## Log entry: distance to the site's neighbours and change in volume per atom of point defects in crystals that contain zinc

Calculated values, SevenNet-l3i5 in SevenNet 0.13.0: distance to the site's neighbours and change in volume per atom for 10 point defects in crystals that contain zinc, one row per crystal.

```
crystal	crystal structure	defect	mean distance to neighbours (Å)	change in volume (%)
Mg4ZnO5	R-3m	F-doped, cell of 40 atoms	2.271	1.5
MgZn3O4	Pm	6.25% N	1.987	0.1
Zn2Al3GaO8	R-3m	Mg-doped, cell of 28 atoms	1.975	0.0
ZnAg2SiO4	Pc	Au-doped, cell of 32 atoms	2.324	2.2
CdZnS2	P3m1	Sb-doped, cell of 32 atoms	2.664	2.4
ZnCu2SiSe4	I-4	Sb-doped, cell of 32 atoms	2.638	2.7
ZnO	wurtzite	Cl-doped, cell of 36 atoms	2.402	3.3
MgZnO2	I2_12_12_1	Al-doped, −1% biaxial strain in the (100) plane, cell of 32 atoms	1.810	-0.8
Mg3Zn2O5	R-3m	6.67% F	2.266	2.3
ZnAl2Se4	I-4	Cd-doped, cell of 35 atoms	2.648	1.4
```

Where the change in volume per atom is larger, the distance to the site's neighbours is usually larger too. The rule is not strict. Compare Mg3Zn2O5 with 6.67% F and Cd-doped ZnAl2Se4. The change in volume per atom of Mg3Zn2O5 with 6.67% F is larger (2.3 % against 1.4 %), and still its distance to the site's neighbours is smaller (2.266 Å against 2.648 Å). Cl-doped ZnO and Sb-doped CdZnS2 also go against the trend. Cl-doped ZnO has the larger change in volume per atom of the two (3.3 % against 2.4 %), but its distance to the site's neighbours is smaller than that of Sb-doped CdZnS2 (2.402 Å against 2.664 Å).